Formation energy and mean nearest-neighbour distance of crystals that contain carbon

The table lists formation energy and mean nearest-neighbour distance for 11 crystals that contain carbon. All values were calculated with PET-OMat-S in UPET 0.3.1.

```
crystal     structure  formation energy (eV/atom)  mean nearest-neighbour distance (Å)
Zr2Ge3Sn2C        R3m                       0.232                               2.4929
Si2Ge3Pb2C       Fmm2                       0.408                               2.2338
TaW2MoCN3        P3m1                      -0.475                               2.1816
SiGe5C2         P-42m                       0.495                               2.1715
HfWC2           P-6m2                      -0.298                               2.1454
Mn3SnC          Pm-3m                      -0.079                               2.1084
TiTaC2            R3m                      -0.191                               2.0616
Al8BC5           R-3m                      -0.094                               1.9897
LiCuB2C2        P-3m1                      -0.071                               1.8584
LaC2           I4/mmm                      -0.244                               1.7444
AlAgB4C4         P2/m                       0.038                               1.6853
```

SiGe5C2 and TaW2MoCN3 mark the two ends of the range in formation energy, with 0.495 eV/atom and -0.475 eV/atom. Across these crystals, knowing the mean nearest-neighbour distance says little about the formation energy. SiGe5C2 and HfWC2 have nearly the same mean nearest-neighbour distance, 2.1715 Å and 2.1454 Å, but clearly different formation energies, 0.495 eV/atom and -0.298 eV/atom.